## Computed band gap, surface energy and work function of films with (110) faces that contain oxygen

This page collects the band gap, surface energy and work function of 12 films with (110) faces that contain oxygen, as calculated with PBEsol in Quantum ESPRESSO.

```
crystal	crystal structure	film	band gap (eV)	surface energy (J/m²)	work function (eV)
FeCoO2(110)	P4/mmm	8.5 Å	0.0	0.57	4.11
PbO2(110)	rutile	3.5 Å	0.0	1.04	6.41
NaLiO4(110)	P2/m	5.1 Å	0.0	0.23	4.79
TiTaO4(110)	I4_1md	4.7 Å	0.0	1.18	4.30
NbO(110)	Pm-3m	3.9 Å	0.0	2.93	3.19
IrO2(110)	rutile	9.5 Å	0.0	1.71	5.97
LaO(110)	rock salt	5.4 Å	0.0	1.51	2.57
Zr2CO(110)	P4/mmm	9.2 Å	0.0	1.50	2.78
RuO2(110)	Pa-3	5.1 Å	0.0	1.95	4.86
HfTi2N2O(110)	I4mm	6.5 Å	0.0	1.41	2.39
ZnCdO2(110)	P4/mmm	4.5 Å	0.0	0.57	4.77
NiO2(110)	I4/m	13.3 Å	0.0	0.79	7.46
```

There is no clear trend linking the work function to the surface energy in this set. The work function of RuO2(110) and of ZnCdO2(110) is nearly identical, at 4.86 eV and 4.77 eV, yet the surface energy is 1.95 J/m² for RuO2(110) and 0.57 J/m² for ZnCdO2(110).